Densities of states near the Fermi level across crystals of four elements

Below are calculated densities of states near the Fermi level for 14 crystals of four elements. Method: PBE, program: CP2K. Before these calculations, the structures had been relaxed with PBE+D3(BJ). No calculation is behind the mean atomic mass. It is read off the formula.

\begin{tabular}{lrrr}
\hline
crystal & structure & mean atomic mass (u) & DOS within 0.2 eV of the Fermi level (states/eV per atom) \\
\hline
HfWSe2S2 & P-6m2 & 97.40 & 0.15 \\
ZrHfTe2Se2 & Pm & 113.81 & 0.20 \\
NbSn2Se3S3 & P3m1 & 73.71 & 0.26 \\
ZrPt2Te5Se & P3m1 & 133.15 & 0.29 \\
TaNbH2Se6 & R3 & 74.97 & 0.30 \\
NbWSe2S2 & P3m1 & 83.13 & 0.46 \\
NbMoSe2S2 & P3m1 & 68.49 & 0.47 \\
ScTaSb2Cl2 & P2/m & 90.05 & 0.49 \\
NbReTe2S2 & P-6m2 & 99.74 & 0.53 \\
NbPtTe2Se2 & P2/m & 116.85 & 0.62 \\
TiTaTeS3 & P3m1 & 75.43 & 0.73 \\
LuAsTe2Se2 & P-6m2 & 110.51 & 0.74 \\
WMoP2Cl2 & P-6m2 & 68.77 & 0.74 \\
TaReTeSe3 & P3m1 & 121.95 & 0.86 \\
\hline
\end{tabular}

Density of states near the Fermi level and mean atomic mass show no clear connection in this set of crystals. TaNbH2Se6 and TiTaTeS3 are close in mean atomic mass, 74.97 u against 75.43 u. In density of states near the Fermi level they sit well apart, 0.30 states/eV per atom against 0.73 states/eV per atom.